Below, the table shows the density, density of states near the Fermi level and formation energy of 9 crystals of space group P2, as we calculate them with PBEsol in GPAW.

```
crystal    density (g/cm³)  DOS within 0.2 eV of the Fermi level (states/eV per atom)  formation energy (eV/atom)
GeSn3Pb4               7.2                                                        0.2                       0.195
ZrHfMoSi6              6.5                                                        0.3                      -0.593
Si4GeSn3               4.4                                                        0.0                       0.125
Ti2Al5Ni               4.0                                                        0.6                      -0.238
Sr2Al5Ga3              4.0                                                        0.2                      -0.311
TiNbMoSi6              5.4                                                        0.3                      -0.636
TaNbMoSi6              7.1                                                        0.3                      -0.591
Ti2Al5Pt               5.7                                                        0.6                      -0.397
ZrTiMoSi6              5.2                                                        0.3                      -0.614
```

GeSn3Pb4 and TaNbMoSi6 have nearly the same density (7.2 g/cm³ and 7.1 g/cm³), but their formation energies differ clearly (0.195 eV/atom and -0.591 eV/atom). The formation energy does not follow the density in any clear way here. For the density, we find a mean of 4.6 g/cm³ among the 3 crystals that contain aluminium and a mean of 6.0 g/cm³ among the others.